Calculated density of states near the Fermi level, Fermi velocity and density for crystals of two elements

We calculated the density of states near the Fermi level, Fermi velocity and density of 10 crystals of two elements with PBE+D3(BJ) in Quantum ESPRESSO 7.5, and the table collects the results.

| crystal | structure | DOS within 0.2 eV of the Fermi level (states/eV per atom) | mean Fermi velocity (×10⁵ m/s) | density (g/cm³) |
|---|---|---|---|---|
| AuHg | NiAs type | 0.2 | 11.575 | 14.6 |
| CdAu | NiAs type | 0.3 | 11.230 | 11.7 |
| AlSb | rock salt | 0.6 | 8.888 | 5.4 |
| InSe | NiAs type | 0.3 | 7.843 | 6.4 |
| CuTe | Pmmn | 0.4 | 7.008 | 7.5 |
| CuSe | zinc blende | 0.8 | 5.393 | 6.0 |
| Ca2N | R-3m | 0.3 | 4.412 | 2.3 |
| SrSi | Cmcm | 0.4 | 3.563 | 3.6 |
| CaSi | Cmcm | 0.4 | 3.464 | 2.5 |
| CuCl2 | C2/m | 0.4 | 1.607 | 3.5 |

Comparing any two crystals, the one with the higher density usually has the higher Fermi velocity too. CuTe and AlSb go against this tendency: CuTe has the higher density (7.5 g/cm³ against 5.4 g/cm³), yet its Fermi velocity, 7.008 ×10⁵ m/s, is lower than that of AlSb, 8.888 ×10⁵ m/s. Among these crystals, Ca2N has the lowest density, 2.3 g/cm³, while that of AuHg is highest, 14.6 g/cm³.